This table holds calculated mean nearest-neighbour distance, density and formation energy for 8 crystals that contain zinc, obtained with PBEsol in GPAW 26.7.0. The mean atomic mass needed no calculation beyond the formula.

| crystal | mean nearest-neighbour distance (Å) | mean atomic mass (u) | density (g/cm³) | formation energy (eV/atom) |
|---|---|---|---|---|
| Mg3ZnSn2O8 (R-3m) | 2.00 | 35.98 | 5.3 | −2.11 |
| MgZnCd2O4 (P1) | 2.02 | 47.31 | 5.7 | −1.51 |
| ZnAg2SnS4 (I-4) | 2.38 | 66.01 | 4.9 | −0.41 |
| Mg3ZnSe2S2 (Fmm2) | 2.41 | 45.04 | 3.2 | −1.16 |
| ZnCdSe2 (P3m1) | 2.49 | 83.93 | 5.6 | −0.59 |
| Zn2CdHgSe4 (P3m1) | 2.51 | 94.96 | 6.2 | −0.50 |
| CaZnSe2 (P3m1) | 2.53 | 65.85 | 3.9 | −1.09 |
| Zn3PtTeSe3 (P4/mmm) | 2.67 | 94.47 | 8.2 | −0.29 |

As a tendency, crystals with a larger mean nearest-neighbour distance also showed a higher mean atomic mass. This did not hold for CaZnSe2 and ZnCdSe2. CaZnSe2 had a larger mean nearest-neighbour distance (2.53 Å, against 2.49 Å for ZnCdSe2), and yet its mean atomic mass was lower: 65.85 u against 83.93 u.